**Results for distance to the site's neighbours and maximum gap near the Fermi level of point defects in crystals that contain aluminium**

The distance to the site's neighbours and maximum gap near the Fermi level of 7 point defects in crystals that contain aluminium have been calculated with PBEsol+D3(BJ), using GPAW. The results are collected in the following table.

```
crystal      crystal structure                      defect  mean distance to neighbours (Å)  max. gap near the Fermi level (eV)
Al5GaN6                     R3                     16.7% C                           1.9686                                2.75
GaAlP2                    P3m1  Si-doped, cell of 36 atoms                           2.3876                                1.16
AlGa2AsP2                 P3m1  Si-doped, cell of 24 atoms                           2.3401                                1.15
Al2Ga3InP6                Pmm2                     16.7% S                           2.3641                                1.11
Al2Ga4As3P3               P3m1  Si-doped, cell of 36 atoms                           2.3932                                0.89
Al5GaAs3P3                P3m1   S-doped, cell of 36 atoms                           2.4193                                0.84
AlGaIn2P4                   Pm                      25% Si                           2.4954                                0.30
```

A tendency is seen for the maximum gap near the Fermi level to fall as the distance to the site's neighbours rises: a larger distance to the site's neighbours mostly goes with a smaller maximum gap near the Fermi level. Against the trend, a larger distance to the site's neighbours is found for Si-doped GaAlP2 than for Si-doped AlGa2AsP2 (2.3876 Å and 2.3401 Å), whereas the maximum gap near the Fermi level of Si-doped GaAlP2 is larger: 1.16 eV, compared with 1.15 eV. The maximum gap near the Fermi level ranges from 0.30 eV for AlGaIn2P4 with 25% Si to 2.75 eV for Al5GaN6 with 16.7% C.